Table of product of resistivity and mean free path and bulk modulus for crystals that contain platinum

Calculations with PBEsol in VASP gave the product of resistivity and mean free path and bulk modulus shown below for 8 crystals that contain platinum.

```json
[
  {"crystal": "PtRuW2 (Pmm2)", "resistivity × mean free path (×10⁻¹⁶ Ω m²)": 8.4, "bulk modulus (GPa)": 330.25},
  {"crystal": "FeNiPt2 (P4/mmm)", "resistivity × mean free path (×10⁻¹⁶ Ω m²)": 8.0, "bulk modulus (GPa)": 244.51},
  {"crystal": "FeNi2Pt (Pmmm)", "resistivity × mean free path (×10⁻¹⁶ Ω m²)": 7.6, "bulk modulus (GPa)": 231.30},
  {"crystal": "Al2CoPt (P4/mmm)", "resistivity × mean free path (×10⁻¹⁶ Ω m²)": 11.0, "bulk modulus (GPa)": 194.19},
  {"crystal": "LiPt2 (cubic Laves)", "resistivity × mean free path (×10⁻¹⁶ Ω m²)": 12.5, "bulk modulus (GPa)": 155.09},
  {"crystal": "LiInPt2 (P4/mmm)", "resistivity × mean free path (×10⁻¹⁶ Ω m²)": 10.3, "bulk modulus (GPa)": 152.68},
  {"crystal": "Zn3Pt (P-6m2)", "resistivity × mean free path (×10⁻¹⁶ Ω m²)": 9.5, "bulk modulus (GPa)": 128.63},
  {"crystal": "PdPtTe4 (P-3m1)", "resistivity × mean free path (×10⁻¹⁶ Ω m²)": 13.7, "bulk modulus (GPa)": 67.39}
]
```

As a rule, the product of resistivity and mean free path is smaller for the crystals whose bulk modulus is higher. Compare PtRuW2 and FeNi2Pt. The bulk modulus is 330.25 GPa for PtRuW2 and 231.30 GPa for FeNi2Pt, and the product of resistivity and mean free path is 8.4 ×10⁻¹⁶ Ω m² for PtRuW2 and 7.6 ×10⁻¹⁶ Ω m² for FeNi2Pt. The crystal with the higher bulk modulus thus has the larger product of resistivity and mean free path, against the tendency. The comparison of Al2CoPt with Zn3Pt gives another exception. The values of bulk modulus are 194.19 GPa for Al2CoPt and 128.63 GPa for Zn3Pt, and those of product of resistivity and mean free path are 11.0 ×10⁻¹⁶ Ω m² and 9.5 ×10⁻¹⁶ Ω m². The bulk modulus of Al2CoPt is thus higher, while its product of resistivity and mean free path is larger.